I used VASP 6.6.1 with PBEsol+U to calculate the minimum direct gap and volume per atom of the 10 crystals that contain oxygen in this table.

| crystal | minimum direct gap (eV) | volume per atom (Å³) |
|---|---|---|
| In6TeO12 (R-3) | 1.156 | 12.36 |
| SnO2 (Fd-3m) | 1.615 | 28.81 |
| In6MoO12 (R-3) | 2.153 | 12.34 |
| TiO2 (P4_2/mnm) | 2.297 | 10.66 |
| HfPbO3 (cubic perovskite) | 2.381 | 13.79 |
| MgAs2O6 (C2/m) | 2.542 | 12.44 |
| TiO2 (I4_1/amd) | 2.774 | 11.63 |
| ZrO2 (fluorite) | 3.752 | 10.84 |
| SrHfO3 (I4/mcm) | 4.145 | 13.43 |
| Na2MoO4 (spinel) | 4.822 | 13.35 |

Of all entries, Na2MoO4 comes out with the largest minimum direct gap (4.822 eV). The smallest minimum direct gap is that of In6TeO12, at 1.156 eV. In this set, knowing the minimum direct gap of a crystal tells me little about its volume per atom.